Films that contain hafnium: work function and density of states near the Fermi level from calculation

Using r2SCAN as implemented in VASP, we computed the work function and density of states near the Fermi level of 7 films that contain hafnium, and the table shows them side by side. These calculations start from structures that had already been relaxed with LDA.

```
crystal        crystal structure                     film  work function (eV)  DOS within 0.2 eV of the Fermi level (states/eV per atom)
HfTiAg(001)                    –  12 Å, Hf at the surface                 4.1                                                       0.98
HfNbN2(11-20)              P-3m1                    6.0 Å                 4.1                                                       0.56
ZrHf3N4(100)                Imm2                    6.2 Å                 4.1                                                       0.53
ZrHf2C3(001)                Immm                    4.9 Å                 3.6                                                       0.44
Hf2CN(10-10)               P-3m1                    8.2 Å                 3.5                                                       0.52
HfTiN2(010)                 C2/m                    6.1 Å                 3.3                                                       0.43
HfTi5N6(100)                C2/m                    4.5 Å                 3.1                                                       0.44
```

Crystals with a larger work function tend to have a higher density of states near the Fermi level as well. One pair that goes against it is ZrHf2C3(001) and Hf2CN(10-10). Although ZrHf2C3(001) has the larger work function, 3.6 eV compared with 3.5 eV, its density of states near the Fermi level of 0.44 states/eV per atom is lower than the 0.52 states/eV per atom of Hf2CN(10-10).